# Gap between filled and empty levels and maximum shift of a host atom of point defects in crystals that contain carbon

A table of 14 point defects in crystals that contain carbon is given below, with the gap between filled and empty levels and maximum shift of a host atom of each. These quantities were computed with PBE, and Quantum ESPRESSO 7.5 was used for the calculations.

```
crystal   crystal structure                                                                          defect  gap between filled and empty levels (eV)  max. shift of a host atom (Å)
Y3C2I                 P-3m1                                                     I vacancy, cell of 23 atoms                                       0.0                          0.019
CaSc2CO2             I4/mmm                                                     O vacancy, cell of 29 atoms                                       0.6                          0.055
ScAlCS                 Pmm2                                             Al-on-Sc antisite, cell of 32 atoms                                       0.7                          0.129
HfSiC2                  R3m  Hf-on-Si antisite, +2.25% biaxial strain in the (0001) plane, cell of 28 atoms                                       1.0                          0.213
Al2CS                   R3m             S vacancy, −2% biaxial strain in the (0001) plane, cell of 27 atoms                                       0.9                          0.259
Si3Pb2C5                 C2                                       C vacancy (site 3 of 3), cell of 29 atoms                                       0.1                          0.263
TiSiC2                 P3m1                                C-on-Si antisite (site 2 of 4), cell of 48 atoms                                       0.3                          0.271
SiC                  P6_3mc                                      Si vacancy (site 2 of 3), cell of 47 atoms                                       0.4                          0.311
SiPbC2                  R3m     Si-on-Pb antisite, −1% biaxial strain in the (0001) plane, cell of 28 atoms                                       0.7                          0.320
Ru4Ge3C                  R3                                      Ru vacancy (site 1 of 2), cell of 31 atoms                                       0.0                          0.328
Si5PbC6                P3m1                               Pb-on-Si antisite (site 5 of 5), cell of 36 atoms                                       0.4                          0.361
In2CS                   R3m                                                     C vacancy, cell of 27 atoms                                       0.0                          0.733
Al6C3N2                R-3m                              Al vacancy (next to 1 C and 3 N), cell of 32 atoms                                       0.0                          0.762
CO2                P4_12_12                                                C interstitial, cell of 25 atoms                                       3.2                          1.083
```

If the maximum shift of a host atom and the gap between filled and empty levels of the crystals are compared, no clear pattern is found. For the C interstitial in CO2, the maximum shift of a host atom is largest in the table, at 1.083 Å. For the I vacancy in Y3C2I, it is smallest, at 0.019 Å.